The table lists density of states near the Fermi level and volume per atom for 10 crystals that contain silicon. All values were calculated with r2SCAN in VASP. These calculations do not show whether all of these crystals can be made. Some exist only on paper.

| crystal | structure | DOS within 0.2 eV of the Fermi level (states/eV per atom) | volume per atom (Å³) |
|---|---|---|---|
| SiSn2Pb | R3m | 0.089 | 32.7 |
| Si3Sn5 | P3m1 | 0.108 | 29.2 |
| ThCu2Si2 | P4/nmm | 0.248 | 16.6 |
| HfV2Si6 | C222 | 0.283 | 13.7 |
| Sc2AlSi2 | P4/mbm | 0.300 | 17.4 |
| HfTiSi2Ge2 | C2 | 0.322 | 15.9 |
| NbSi3C4 | R3m | 0.347 | 11.3 |
| Hf2WSiC4 | P3m1 | 0.358 | 13.7 |
| Ti2SiGe | Immm | 0.559 | 15.2 |
| Hf2CoNi3Si4 | Cm | 0.642 | 13.2 |

- Where the volume per atom is larger, the density of states near the Fermi level is mostly lower.
- HfTiSi2Ge2 and HfV2Si6 break the trend. The volume per atom is larger for HfTiSi2Ge2 (15.9 Å³) than for HfV2Si6 (13.7 Å³). The density of states near the Fermi level is higher for HfTiSi2Ge2 (0.322 states/eV per atom) than for HfV2Si6 (0.283 states/eV per atom).
- The crystals that contain hafnium number 4. Their volume per atom is 14.1 Å³ on average, against 20.4 Å³ for the others.